**Computed electron affinity and ionisation energy, films with (0001) faces**

For 8 films with (0001) faces, the table gives the electron affinity and ionisation energy as calculated with HSE06@PBE in GPAW 26.7.0. A relaxation with PBEsol provides the crystal structures for these calculations.

| crystal | crystal structure | film | electron affinity (eV) | ionisation energy (eV) |
|---|---|---|---|---|
| CaMg2Bi2(0001) | P-3m1 | 22.8 Å | 2.8 | 4.0 |
| SiGe(0001) | R-3m | 6.4 Å, H-capped | 3.0 | 5.1 |
| Si15As2N18(0001) | – | 7 Å, As at the surface | 3.9 | 5.9 |
| Ga2Se3(0001) | P6_122 | 6.4 Å | 3.6 | 6.2 |
| Ga3NO3(0001) | P6_3/m | 4.7 Å | 4.3 | 6.4 |
| Si3F(0001) | – | 10 Å, H-capped, F at the surface | 5.3 | 6.6 |
| Si3N4(0001) | – | 7 Å, N at the surface | 3.3 | 6.7 |
| Ge3N4(0001) | P6_3/m | 4.6 Å | 5.4 | 6.9 |

Ge3N4(0001) shows the largest electron affinity in the table, at 5.4 eV, while CaMg2Bi2(0001) has the smallest, at 2.8 eV. In most cases, a higher ionisation energy goes together with a larger electron affinity.

One departure is seen for Si3N4(0001), whose ionisation energy of 6.7 eV is higher than the 5.9 eV of Si15As2N18(0001), while its electron affinity of 3.3 eV is smaller than the 3.9 eV of Si15As2N18(0001). A nearly equal ionisation energy (6.6 eV for Si3F(0001), 6.7 eV for Si3N4(0001)) does not bring a similar electron affinity here, since the values are 5.3 eV and 3.3 eV.